### Calculated formation energy, longitudinal speed of sound, Debye temperature and volume per atom of crystals of four elements

Below are the formation energy, longitudinal speed of sound, Debye temperature and volume per atom of 14 crystals of four elements. They were calculated with HSE06. The program was the unnamed code.

```
crystal      structure  formation energy (eV/atom)  longitudinal speed of sound (km/s)  elastic Debye temperature (K)  volume per atom (Å³)
Si3Ge2SnN8          Pm                      -0.478                               8.302                         628.54                  11.9
TaWMo2N4          Amm2                      -0.477                               7.247                         617.45                  10.1
WMoSiGe3          Amm2                      -0.146                               6.609                         562.74                  14.5
ZnCdSn2O6           R3                      -1.496                               6.451                         496.49                  11.8
LiCoIrSi         F-43m                      -0.547                               6.105                         526.63                  10.9
SrMnTeO6          P312                      -1.828                               6.026                         461.66                  13.4
BaSr3CaO5           Cm                      -2.722                               5.702                         421.38                  17.3
Sr4MnCuO6         C2/m                      -2.296                               5.433                         407.33                  15.0
ZnGaCuS3            Cm                      -0.794                               5.402                         358.52                  19.3
ZnGa2SiAs4       I-42m                      -0.375                               5.255                         362.55                  22.3
Al2GaSbAs2        P3m1                      -0.431                               5.210                         341.01                  25.0
TaNbAl10Pt4       Cmmm                      -0.723                               5.164                         371.49                  15.2
Ba2AgSbO6         I4/m                      -1.671                               4.936                         336.79                  14.5
SrZnCuGe2        I-4m2                      -0.405                               4.668                         346.95                  19.5
```

In most cases, the crystal with the higher Debye temperature also has the higher longitudinal speed of sound. TaNbAl10Pt4 and ZnGaCuS3 go against this tendency. The Debye temperature of TaNbAl10Pt4 is higher, at 371.49 K against 358.52 K. Yet its longitudinal speed of sound is lower, at 5.164 km/s against 5.402 km/s.